## Computed mean nearest-neighbour distance and density for crystals that contain carbon

We worked through 8 crystals that contain carbon in GPAW, computing the mean nearest-neighbour distance and density of each with LDA, and the results went into the table below.

```
crystal	structure	mean nearest-neighbour distance (Å)	density (g/cm³)
NaCNO	R3m	1.49	2.086
CO2	fluorite	1.89	3.488
SiSnC2	P-6m2	1.93	4.380
HfSi7C8	P3m1	1.90	4.533
Si7PbC8	F-43m	1.90	4.724
Si4Ge3Sn2C3	P3m1	2.11	5.022
TaNb3C4	Pm-3m	2.21	9.802
WC	P6_3mc	2.04	14.078
```

Of all the crystals, WC had the highest density, 14.078 g/cm³, and NaCNO had the lowest density, 2.086 g/cm³. As a tendency rather than a strict rule, the crystals with the higher densities also had the larger mean nearest-neighbour distances. One exception was Si7PbC8 against SiSnC2. Si7PbC8 had the higher density (4.724 g/cm³ against 4.380 g/cm³), yet its mean nearest-neighbour distance was smaller, 1.90 Å against 1.93 Å.